Computed density and mean nearest-neighbour distance of crystals that contain copper

The values of density and mean nearest-neighbour distance shown here for 18 crystals that contain copper come from rev-vdW-DF2 calculations carried out in Quantum ESPRESSO 7.5. No calculation is needed for the mean atomic mass, which is fixed by the chemical formula.

```
crystal            density (g/cm³)  mean atomic mass (u)  mean nearest-neighbour distance (Å)
CuPd (CsCl type)            10.599                 84.98                                2.586
InCuBi (I4mm)                9.421                129.12                                2.895
AlCuPd2 (P4/mmm)             9.191                 75.84                                2.638
ZnCu2WO4 (P4/mmm)            8.817                 55.04                                2.070
CuPbO2 (P4mm)                8.473                 75.69                                2.074
HfCu2SnO4 (Cm)               7.426                 61.04                                2.104
TiCuPbO4 (I4mm)              7.342                 54.66                                2.027
InCuSi (I4mm)                6.623                 68.82                                2.655
Cu3GeO4 (Cm)                 6.123                 40.91                                1.934
CuSnO2 (P4/nmm)              6.052                 53.56                                2.024
Cu3Se2S (P4/nmm)             5.840                 63.44                                2.364
Cu2SnPbS5 (P3m1)             5.812                 68.14                                2.532
AlCuTe2 (Amm2)               5.719                 86.43                                2.708
CdCuH2F2 (Cmmm)              5.417                 35.99                                1.910
AlCuSe2 (Amm2)               5.065                 62.12                                2.498
Cu2SeBr2 (Pmmm)              4.642                 73.17                                2.367
MgCuO2 (P4mm)                3.835                 29.96                                1.963
MgCuS2 (P4mm)                3.106                 37.99                                2.382
```

The mean atomic mass and the mean nearest-neighbour distance go roughly together in this table, in that a higher mean atomic mass usually comes with a larger mean nearest-neighbour distance. Comparing CuPbO2 and AlCuSe2 shows an exception. The mean atomic mass is higher for CuPbO2 (75.69 u) than for AlCuSe2 (62.12 u). The mean nearest-neighbour distance, however, is smaller for CuPbO2 (2.074 Å) than for AlCuSe2 (2.498 Å). The mean nearest-neighbour distance ranges from 1.910 Å for CdCuH2F2 up to 2.895 Å for InCuBi. AlCuPd2 and CuPbO2 have almost the same mean atomic mass (75.84 u and 75.69 u), but their mean nearest-neighbour distance differs clearly: 2.638 Å against 2.074 Å.

It should be kept in mind that this sort of calculation does not establish whether the crystals can be made, and some are purely hypothetical.